Maximum gap near the Fermi level and substitution energy computed for oxygen-doped crystals

The table lists maximum gap near the Fermi level and substitution energy for 12 oxygen-doped crystals, calculated with PBEsol in Quantum ESPRESSO.

```
crystal  crystal structure                                                                defect  max. gap near the Fermi level (eV)  substitution energy (eV)
CaF2              fluorite                                             O-doped, cell of 24 atoms                                 5.9                      4.58
AgCl                  R-3m    O-doped, +2.4% biaxial strain in the (111) plane, cell of 32 atoms                                 0.5                      1.38
Sc3AlN4               Pmmm   O-doped, +0.75% biaxial strain in the (100) plane, cell of 32 atoms                                 0.4                     -3.06
GaAlN2                P3m1                                             O-doped, cell of 36 atoms                                 2.5                     -0.34
BN                wurtzite                                             O-doped, cell of 36 atoms                                 4.9                      3.14
GaN               wurtzite  O-doped, −0.75% biaxial strain in the (0001) plane, cell of 36 atoms                                 1.6                     -0.58
Sc3InN4               Pmmm                                             O-doped, cell of 32 atoms                                 0.5                     -2.85
Ba2HF3                 R3m                                             O-doped, cell of 24 atoms                                 4.0                      3.96
Si2GeN4                 Cc                                             O-doped, cell of 28 atoms                                 2.9                      0.58
ScIn3N4               P3m1                                             O-doped, cell of 32 atoms                                 0.5                     -2.59
ScInN2              P4/mmm                                             O-doped, cell of 32 atoms                                 0.4                     -2.46
AlGa5N6                 Cm                                             O-doped, cell of 36 atoms                                 1.9                     -0.59
```

For the subset of 4 crystals that contain scandium, the average maximum gap near the Fermi level is 0.5 eV. The complementary subset averages 3.0 eV. Crystals with a higher substitution energy mostly have a larger maximum gap near the Fermi level as well. O-doped AgCl and O-doped AlGa5N6 deviate from this tendency. O-doped AgCl has the higher substitution energy of the two (1.38 eV against -0.59 eV), yet its maximum gap near the Fermi level is smaller than that of O-doped AlGa5N6 (0.5 eV against 1.9 eV).

The energies listed are those of neutral defects, where atoms are exchanged with the pure elements.